Here we have 13 films with (100) faces. Their work function and density of states near the Fermi level were computed with r2SCAN, using VASP 6.6.1. The geometries come from an earlier relaxation with PBE.

```
crystal        crystal structure    film  work function (eV)  DOS within 0.2 eV of the Fermi level (states/eV per atom)
Nb4CN2(100)               I4/mmm   4.4 Å                 3.2                                                      0.589
LaSi(100)                   Cmcm   6.9 Å                 3.5                                                      0.722
ZrHf5N6(100)                C2/m  14.5 Å                 3.6                                                      0.375
TiMo(100)                   Cmmm   6.3 Å                 3.6                                                      1.396
NaAlGe(100)               P4/nmm   6.3 Å                 3.7                                                      0.278
SrCu2Sb2(100)             P4/nmm   4.6 Å                 4.0                                                      0.394
MnFeNi2(100)               I-4m2   7.1 Å                 4.2                                                      0.700
TaNbN2(100)                 Imm2   5.9 Å                 4.3                                                      0.536
Mo2AsP(100)               Pmn2_1   8.3 Å                 4.4                                                      0.736
GaAu(100)                   Pnma  15.5 Å                 4.5                                                      0.311
Fe2SiGe(100)                P2_1   4.6 Å                 4.6                                                      0.600
NiPtSi2(100)              Pmn2_1   3.5 Å                 4.6                                                      0.585
Fe2As(100)                P4/nmm   7.3 Å                 4.7                                                      0.699
```

Looking at the work function, Fe2As(100) sits at the top with 4.7 eV, while Nb4CN2(100) is at the bottom with 3.2 eV. Knowing the density of states near the Fermi level of a crystal here tells you little about its work function. Although Nb4CN2(100) and NiPtSi2(100) share nearly the same density of states near the Fermi level, 0.589 states/eV per atom and 0.585 states/eV per atom, their work functions of 3.2 eV and 4.6 eV are clearly different.